## Volumes per atom of crystals of three elements from calculation

For 12 crystals of three elements, the volumes per atom were calculated with PBE+U using VASP and are given below. The column with the mean atomic mass follows from the formula alone.

```
crystal   structure  mean atomic mass (u)  volume per atom (Å³)
Eu5NiPb3   P6_3/mcm                 160.0                 33.44
SrCo2F8      I4/mmm                  32.5                 22.75
Eu3VB7         Cmcm                  53.0                 12.84
Eu2In8Ir     P4/mmm                 128.6                 25.73
PrCrO3         Pnma                  48.2                 12.14
Mg2Mn3O8     Pmn2_1                  26.3                 10.58
Mn3O2F4    P4_2/mnm                  30.3                 12.45
Hf2CoO5        Cmcm                  62.0                 13.51
LiCoF4       P2_1/c                  23.6                 11.12
Mn2ZnO3        Immm                  37.2                 10.99
Gd2PtB10       Pbam                  47.5                 10.50
ZnGeP2        I-42d                  50.0                 20.50
```

Eu5NiPb3 shows the largest volume per atom in the table, 33.44 Å³, while Gd2PtB10 shows the smallest, 10.50 Å³. In general, the volume per atom is larger where the mean atomic mass is higher. The tendency fails for Eu3VB7 and SrCo2F8. Although Eu3VB7 has the higher mean atomic mass, 53.0 u against 32.5 u, its volume per atom of 12.84 Å³ is smaller than the 22.75 Å³ of SrCo2F8. Mn3O2F4 and Gd2PtB10 form another exception. Although Gd2PtB10 has the higher mean atomic mass of the two, at 47.5 u compared with 30.3 u, its volume per atom of 10.50 Å³ is smaller than the 12.45 Å³ of Mn3O2F4. Averaged over the 3 crystals that contain europium, the volume per atom is 24.00 Å³, compared with 13.84 Å³ for the rest.